Below are elastic constant C13 and longitudinal speed of sound of 10 crystals that contain vanadium. They come from MACE-MPA-0 calculations run in MACE.

| crystal | C13 (GPa) | longitudinal speed of sound (km/s) |
|---|---|---|
| VO2 (rutile) | 170 | 8.54 |
| TaVO4 (P-42_1m) | 141 | 6.70 |
| V7Ru (I4/mmm) | 150 | 6.56 |
| V7Mn (I4/mmm) | 141 | 6.53 |
| HfV5CN5 (P3m1) | 222 | 7.58 |
| Zr2VN3 (I4/mmm) | 150 | 7.57 |
| V5Mo3 (P4/mmm) | 164 | 6.25 |
| Ti4VN5 (R-3m) | 166 | 8.81 |
| TiVO4 (P-42_1m) | 178 | 8.53 |
| HfVNi6 (P-6m2) | 123 | 5.47 |

Where the elastic constant C13 is higher, the longitudinal speed of sound is usually higher too. The tendency does not hold for HfV5CN5 and Ti4VN5. HfV5CN5 has a higher elastic constant C13 (222 GPa vs. 166 GPa). Its longitudinal speed of sound is nonetheless lower (7.58 km/s vs. 8.81 km/s). V5Mo3 likewise runs against the tendency when compared with TaVO4. The elastic constant C13 of V5Mo3 is 164 GPa, which is higher than the 141 GPa of TaVO4. Its longitudinal speed of sound, however, is 6.25 km/s and thus lower than 6.70 km/s. V5Mo3 and Ti4VN5 have nearly the same elastic constant C13, 164 GPa and 166 GPa. Their longitudinal speed of sound differs clearly: 6.25 km/s against 8.81 km/s.